Computed Young's modulus and bulk modulus for a set of crystals that contain oxygen

We start with 9 crystals that contain oxygen. Their Young's modulus and bulk modulus were calculated with SevenNet-l3i5+D3(BJ) in SevenNet 0.13.0, and the table shows the results.

| crystal | structure | Young's modulus (GPa) | bulk modulus (GPa) |
|---|---|---|---|
| LaAgTeO | P3m1 | 28.5 | 59.67 |
| Al3InP2O10 | P1 | 170.5 | 104.79 |
| In2Cd3SnO8 | Cm | 69.7 | 121.32 |
| BaZrO3 | I4/mcm | 176.3 | 147.43 |
| ZnGaTlO4 | R3m | 116.0 | 147.56 |
| Mg2GeSnO6 | R3 | 242.0 | 177.24 |
| AlGaIn2O6 | P-3m1 | 202.7 | 178.47 |
| ZnO | rock salt | 176.6 | 179.19 |
| LuAl3O6 | R-3 | 250.1 | 200.45 |

A higher bulk modulus and a higher Young's modulus tend to go together in these crystals, even if not every crystal fits the pattern. ZnO and Mg2GeSnO6 are an example that does not fit. Although the bulk modulus of ZnO is higher (179.19 GPa, versus 177.24 GPa for Mg2GeSnO6), its Young's modulus is lower (176.6 GPa, versus 242.0 GPa). LuAl3O6 stands out with the highest bulk modulus in the table (200.45 GPa), while the lowest bulk modulus belongs to LaAgTeO (59.67 GPa).